### Computed band gap and lattice parameter a of selected crystals with the fluorite structure

This table gives band gap and lattice parameter a for 9 crystals with the fluorite structure. None of these values are measured. They come from r2SCAN+D3(BJ) calculations carried out in VASP.

```
crystal	band gap (eV)	a (Å)
MoO2	1.30	4.92
BeCl2	2.52	5.95
CuN2	0.00	3.35
AuSb2	0.00	6.79
CaH2	0.53	5.38
SrH2	1.18	5.83
ZrSe2	0.00	6.55
HgCl2	0.35	6.59
LuH2	0.00	4.99
```

In this table there is no clear relation between the band gap and the lattice parameter a.